### Crystals that contain oxygen and their calculated maximum zone-centre phonon frequency without LO shift, mean nearest-neighbour distance and band gap

All values of maximum zone-centre phonon frequency without LO shift, mean nearest-neighbour distance and band gap in the table refer to 6 crystals that contain oxygen and were computed with VASP at the r2SCAN level.

| crystal | max. phonon at Γ, no LO shift (cm⁻¹) | mean nearest-neighbour distance (Å) | band gap (eV) |
|---|---|---|---|
| BaCO3 (R3m) | 1412.09 | 1.586 | 5.14 |
| Hf3SnO8 (Cmmm) | 700.09 | 2.179 | 2.74 |
| RbO3F (R3m) | 1027.58 | 1.877 | 2.68 |
| Sr2TiNbO6 (P4/mmm) | 738.16 | 2.135 | 0.00 |
| Ba2IrO4 (I4/mmm) | 573.26 | 2.216 | 0.00 |
| CuPdO2 (R-3m) | 598.35 | 1.960 | 0.00 |

Across the table, the maximum zone-centre phonon frequency without LO shift generally follows the band gap: where the band gap is larger, the maximum zone-centre phonon frequency without LO shift is usually higher too. This trend does not hold for every pair, however. Of Hf3SnO8 and RbO3F, Hf3SnO8 has the larger band gap (2.74 eV against 2.68 eV), yet its maximum zone-centre phonon frequency without LO shift (700.09 cm⁻¹) is lower than that of RbO3F (1027.58 cm⁻¹).